The longitudinal speed of sound, formation energy, Young's modulus and density of states near the Fermi level of 16 crystals that contain platinum are shown below. They were computed with VASP at the PBE level.

| crystal | structure | longitudinal speed of sound (km/s) | formation energy (eV/atom) | Young's modulus (GPa) | DOS within 0.2 eV of the Fermi level (states/eV per atom) |
|---|---|---|---|---|---|
| Ga2Pt | antifluorite | 3.68 | -0.57 | 61.0 | 0.425 |
| DyPtBi | half-Heusler | 3.09 | -0.94 | 79.7 | 2.689 |
| PtBi | NiAs type | 3.21 | -0.27 | 81.5 | 0.482 |
| LiMg2Pt | Heusler | 4.33 | -0.63 | 89.7 | 0.365 |
| Y2ZnPt | P4/mmm | 3.93 | -0.80 | 94.7 | 0.596 |
| LuPtBi | half-Heusler | 3.37 | -1.00 | 106.5 | 0.080 |
| AuPt | R-3m | 3.59 | 0.03 | 125.1 | 0.601 |
| CaPt2 | cubic Laves | 4.13 | -0.93 | 153.9 | 0.703 |
| ZrNiPtSi2 | I-4m2 | 5.41 | -0.85 | 169.8 | 0.686 |
| AgPt3 | Cu3Au type | 3.99 | 0.03 | 171.0 | 0.943 |
| Ti2NbPt | Heusler | 5.12 | -0.53 | 175.8 | 1.039 |
| Al3CuPt | P3m1 | 5.53 | -0.60 | 177.7 | 0.206 |
| NiCu2Pt | C2/m | 4.69 | -0.10 | 182.4 | 0.636 |
| AlPt3 | Cu3Au type | 4.55 | -0.69 | 245.5 | 0.699 |
| CoNiPt2 | Pmmm | 4.78 | -0.10 | 268.9 | 1.183 |
| Mn3Pt | Cu3Au type | 6.24 | -0.05 | 423.7 | 1.212 |

The table shows a tendency. The higher the Young's modulus, the higher the longitudinal speed of sound, in most cases. AlPt3 goes against this tendency when set beside ZrNiPtSi2. Its Young's modulus is higher (245.5 GPa against 169.8 GPa). Its longitudinal speed of sound is lower (4.55 km/s against 5.41 km/s). With a Young's modulus of 169.8 GPa, ZrNiPtSi2 is close to AgPt3 at 171.0 GPa. Yet the longitudinal speed of sound of ZrNiPtSi2 is 5.41 km/s, against 3.99 km/s for AgPt3. Averaged over the 3 crystals that contain bismuth, the longitudinal speed of sound is 3.22 km/s. Averaged over the others, it is 4.61 km/s. The longitudinal speed of sound ranges from 3.09 km/s for DyPtBi to 6.24 km/s for Mn3Pt.